### Computed substitution energy and distance to the site's neighbours of selected point defects in crystals that contain molybdenum

The table below lists the substitution energy and distance to the site's neighbours of 6 point defects in crystals that contain molybdenum, calculated with optB88-vdW in CP2K.

```
crystal     crystal structure                      defect  substitution energy (eV)  mean distance to neighbours (Å)
W3MoTe4Se4                 Pm  Cl-doped, cell of 24 atoms                      -1.0                             2.68
Nb2WMoS8                 Pmm2  Ta-doped, cell of 24 atoms                      -0.2                             2.46
Mg2MoN2Cl               P-6m2   W-doped, cell of 24 atoms                       0.1                             2.20
W3MoTe2Se6               Pmm2  Sb-doped, cell of 24 atoms                       1.2                             2.79
TaMoS4                  P-6m2   I-doped, cell of 24 atoms                       1.5                             2.81
WMoTeSe3                   Cm  Sb-doped, cell of 24 atoms                       2.0                             2.80
```

I-doped TaMoS4 has the largest distance to the site's neighbours in the table, at 2.81 Å, whereas the smallest distance to the site's neighbours belongs to W-doped Mg2MoN2Cl, at 2.20 Å. As the substitution energy becomes higher, the distance to the site's neighbours mostly becomes larger too, with some exceptions. The trend does not hold everywhere. Compare W-doped Mg2MoN2Cl and Cl-doped W3MoTe4Se4, with a substitution energy of 0.1 eV and -1.0 eV respectively. Although W-doped Mg2MoN2Cl has the higher substitution energy, its distance to the site's neighbours of 2.20 Å is smaller than the 2.68 Å found for Cl-doped W3MoTe4Se4. Of the crystals in the table, 3 contain selenium. Their mean distance to the site's neighbours is 2.76 Å, whereas that of the rest is 2.49 Å. We treat the defects as neutral and give their energies for exchange of atoms with the pure elements.